We calculated the mean nearest-neighbour distance and density of 20 crystals that contain silicon with WC, using SIESTA, and list them in the following table.

```
crystal      structure  mean nearest-neighbour distance (Å)  density (g/cm³)
NiPtSi2         Pmn2_1                                 2.35              9.5
HfCoNiSi2         C2/m                                 2.36              8.8
Ni4Pd3SiGe4       I4mm                                 2.42              8.8
Ni3PtSi4        Cmc2_1                                 2.31              7.9
ScHfSi        P6_3/mmc                                 2.76              7.7
Au2HgSiTe4       I-42m                                 2.66              7.6
Zr5Hf3Si8           Pm                                 2.59              7.3
SiSn3O8           C2/m                                 1.92              6.3
NiSi              Pnma                                 2.28              6.0
MgZr3Si4          Imm2                                 2.57              4.8
ZrTiSi2O8         Immm                                 1.85              4.6
TiSi              Cmmm                                 2.62              4.4
BaSi2           P4_332                                 2.75              4.3
TiSiO4          I4_1md                                 1.80              4.2
SiO2          I4_1/amd                                 1.77              3.8
Si3Sn             Pmma                                 2.43              3.6
NaGaSi          P4/nmm                                 2.77              3.2
Si11Ge            P3m1                                 2.37              2.6
SiO2            P6_222                                 1.62              2.4
Ca3SiS            P3m1                                 2.88              2.2
```

Knowing the mean nearest-neighbour distance of a crystal here says little about its density. HfCoNiSi2 and Si11Ge nearly match in mean nearest-neighbour distance (2.36 Å, 2.37 Å) but not in density (8.8 g/cm³, 2.6 g/cm³). Values of density range from 2.2 g/cm³ for Ca3SiS to 9.5 g/cm³ for NiPtSi2.